# Elastic constant C33, density of states near the Fermi level, band gap and elastic constant C13 for crystals of three elements

For a first look at crystals of three elements, the table shows the elastic constant C33, density of states near the Fermi level, band gap and elastic constant C13 of 12 of them, as calculated with PBEsol in VASP.

```
crystal,structure,C33 (GPa),DOS within 0.2 eV of the Fermi level (states/eV per atom),band gap (eV),C13 (GPa)
GaTlAs2,P4/mmm,70,0.389,0.0,48.27
TaW2C3,P-6m2,923,0.346,0.0,175.01
Zr2GaSb3,P-4m2,197,0.361,0.0,56.98
TiNiSi2,P4/mmm,281,0.478,0.0,118.38
Ti2PtW,P4/mmm,313,0.616,0.0,171.27
TiAlC2,R-3m,333,0.444,0.0,164.07
LaFe2P2,I4/mmm,132,0.694,0.0,98.31
Al3Ni2Ru,P-3m1,357,0.514,0.0,104.67
V2InN,P6_3/mmc,286,0.774,0.0,123.46
In3SbN2,I-4m2,96,0.307,0.0,77.76
NiPtRu2,P4/mmm,420,1.648,0.0,240.37
Y3Mg2Al,P-3m1,121,0.988,0.0,16.05
```

Crystals with a higher elastic constant C33 mostly have a higher elastic constant C13 as well. The trend is not followed by Al3Ni2Ru and Ti2PtW. The elastic constant C33 of Al3Ni2Ru is higher (357 GPa, against 313 GPa for Ti2PtW), while the elastic constant C13 of Al3Ni2Ru, at 104.67 GPa, is lower than the 171.27 GPa of Ti2PtW. The highest elastic constant C33 belongs to TaW2C3 (923 GPa), and the lowest to GaTlAs2 (70 GPa).